This table collects calculated surface energy and mean nearest-neighbour distance for 11 films that contain vanadium. The calculations were carried out in MACE with MACE-MPA-0.

| crystal | crystal structure | film | surface energy (J/m²) | mean nearest-neighbour distance (Å) |
|---|---|---|---|---|
| VIr3(311) | Cu3Au type | 5.7 Å | 3.0 | 2.58 |
| VMn(110) | CsCl type | 4.1 Å | 2.5 | 2.49 |
| V2MnCo(110) | P4/mmm | 4.0 Å | 2.1 | 2.41 |
| VWSi4(100) | C2/m | 15.7 Å | 1.8 | 2.53 |
| V3Ga(010) | Cmmm | 8.3 Å | 1.8 | 2.52 |
| HfVSi4(010) | Amm2 | 5.3 Å | 1.8 | 2.48 |
| VCoNiSi3(11-20) | R3m | 7.6 Å | 1.7 | 2.30 |
| V3Co2RuSi3(100) | Imm2 | 7.7 Å | 1.5 | 2.29 |
| ScVO4(101) | I4_1/a | 8.8 Å | 0.6 | 1.80 |
| VTl2CS(11-20) | P-6m2 | 5.2 Å | 0.5 | 2.35 |
| NbVO4(100) | Imm2 | 8.0 Å | 0.5 | 1.87 |

Looking at the mean nearest-neighbour distance, the two ends of the range are VIr3(311) at 2.58 Å and ScVO4(101) at 1.80 Å. Broadly speaking, the surface energy and the mean nearest-neighbour distance rise together, though there are some exceptions. One exception concerns VMn(110) and VWSi4(100). The surface energy is higher for VMn(110) (2.5 J/m²) than for VWSi4(100) (1.8 J/m²), while the mean nearest-neighbour distance of VMn(110), at 2.49 Å, is smaller than that of VWSi4(100), at 2.53 Å.